**Project table of films with (11-20) faces with mean nearest-neighbour distance, work function and surface energy**

What follows are 12 films with (11-20) faces with their mean nearest-neighbour distance, work function and surface energy. Every value comes from our own r2SCAN calculations in GPAW 26.7.0.

| crystal | crystal structure | film | mean nearest-neighbour distance (Å) | work function (eV) | surface energy (J/m²) |
|---|---|---|---|---|---|
| SrGe2(11-20) | CdI2 type | 8.4 Å | 2.7739 | 3.566 | 0.7 |
| BaAlSi(11-20) | P-6m2 | 4.3 Å | 2.7457 | 3.028 | 0.8 |
| NbP(11-20) | WC type | 4.9 Å | 2.5028 | 4.376 | 2.4 |
| NbS(11-20) | WC type | 9.8 Å | 2.4994 | 4.128 | 1.3 |
| Al4CuRu(11-20) | R-3m | 6.1 Å | 2.4603 | 4.382 | 1.5 |
| MoP(11-20) | WC type | 6.4 Å | 2.4042 | 4.604 | 2.5 |
| AlGeP(11-20) | P3m1 | 5.9 Å | 2.3538 | 5.175 | 1.1 |
| TaNbC(11-20) | P3m1 | 7.8 Å | 2.1160 | 3.465 | 3.4 |
| SiGe2C(11-20) | P3m1 | 5.3 Å | 2.0567 | 5.200 | 1.0 |
| Si3C(11-20) | P3m1 | 10.1 Å | 1.9943 | 4.638 | 0.6 |
| MoB2(11-20) | P6/mmm | 4.5 Å | 1.9364 | 5.234 | 2.4 |
| GeC5(11-20) | P3m1 | 6.9 Å | 1.5547 | 5.160 | 1.2 |

Of all the entries, MoB2(11-20) has the largest work function, at 5.234 eV, and BaAlSi(11-20) has the smallest, at 3.028 eV. On the whole, the mean nearest-neighbour distance goes down as the work function goes up. Expect some exceptions. Take NbP(11-20) (work function 4.376 eV, mean nearest-neighbour distance 2.5028 Å) and TaNbC(11-20) (work function 3.465 eV, mean nearest-neighbour distance 2.1160 Å). The first has the larger work function, but its mean nearest-neighbour distance is larger, which goes against the trend. For AlGeP(11-20) the work function is 5.175 eV and the mean nearest-neighbour distance is 2.3538 Å. For GeC5(11-20) the work function is almost the same, 5.160 eV, but the mean nearest-neighbour distance is 1.5547 Å.